For 9 point defects in crystals that contain potassium, the distance to the site's neighbours, maximum gap near the Fermi level and change in volume per atom given below were obtained from r2SCAN calculations performed with the unnamed code.

| crystal | crystal structure | defect | mean distance to neighbours (Å) | max. gap near the Fermi level (eV) | change in volume (%) |
|---|---|---|---|---|---|
| K4ZnP2 | R-3m | Eu-doped, cell of 28 atoms | 3.598 | 1.083 | -1.6 |
| KNbO3 | P4mm | Ba-doped, cell of 40 atoms | 2.818 | 2.086 | -0.7 |
| KMgF3 | cubic perovskite | Cu-doped, cell of 40 atoms | 2.013 | 4.932 | 0.5 |
| K2Na3Br5 | I4/mmm | Rb-doped, cell of 50 atoms | 3.283 | 4.779 | 0.9 |
| K2PtCl4 | P4/mmm | Br-doped, cell of 28 atoms | 2.440 | 2.126 | 1.0 |
| KNaMg2F6 | P4/mmm | 8.33% O | 1.994 | 5.439 | 1.1 |
| K2BrClO6 | R3m | I-doped, cell of 40 atoms | 1.813 | 4.107 | 1.6 |
| KPH2O4 | Fdd2 | Ge-doped, cell of 32 atoms | 1.754 | 4.832 | 4.2 |
| K6Si2O7 | P2_1/c | Cl-doped, cell of 30 atoms | 2.357 | 3.689 | 8.0 |

The distance to the site's neighbours tends to be smaller where the change in volume per atom is larger, although the trend is not strict. One departure from the trend involves Br-doped K2PtCl4 and Cu-doped KMgF3: Br-doped K2PtCl4 has the larger change in volume per atom of the two (1.0 % versus 0.5 %) but the larger distance to the site's neighbours (2.440 Å versus 2.013 Å).